The table lists the work function and mean nearest-neighbour distance of 11 films with (111) faces, calculated with PBEsol in GPAW.

| crystal | crystal structure | film | work function (eV) | mean nearest-neighbour distance (Å) |
|---|---|---|---|---|
| SrBi3(111) | – | 12 Å, Bi at the surface | 3.74 | 3.384 |
| Y2In3Tl3(111) | – | 10 Å, Tl at the surface | 3.94 | 3.173 |
| YIn3(111) | Cu3Au type | 7.9 Å | 3.98 | 3.153 |
| Y2Mg3In3(111) | – | 10 Å, Mg at the surface | 3.59 | 3.146 |
| Cd(111) | fcc | 7.6 Å | 4.17 | 3.083 |
| Nb9Au2Sn(111) | – | 7 Å, Au at the surface | 4.67 | 2.851 |
| In4Au3Sn2(111) | – | 11 Å, Sn at the surface | 4.25 | 2.832 |
| Rh(111) | fcc | 4.4 Å | 5.28 | 2.619 |
| LiZn(111) | – | 14 Å, Zn at the surface | 4.07 | 2.570 |
| W(111) | Pm-3n | 4.0 Å | 4.62 | 2.562 |
| Co2Ni3(111) | – | 10 Å, Co at the surface | 5.26 | 2.426 |

Where the work function is larger, the mean nearest-neighbour distance tends to be smaller. The trend fails for Nb9Au2Sn(111) against LiZn(111). With the larger work function (4.67 eV against 4.07 eV), Nb9Au2Sn(111) has the larger mean nearest-neighbour distance (2.851 Å against 2.570 Å). Y2In3Tl3(111) is another exception: its work function is larger than that of Y2Mg3In3(111) (3.94 eV against 3.59 eV), yet its mean nearest-neighbour distance of 3.173 Å is larger than the 3.146 Å of Y2Mg3In3(111). Mean work function: 3.84 eV for the 3 crystals that contain yttrium, 4.51 eV for the rest. The work function is largest for Rh(111), at 5.28 eV, and smallest for Y2Mg3In3(111), at 3.59 eV.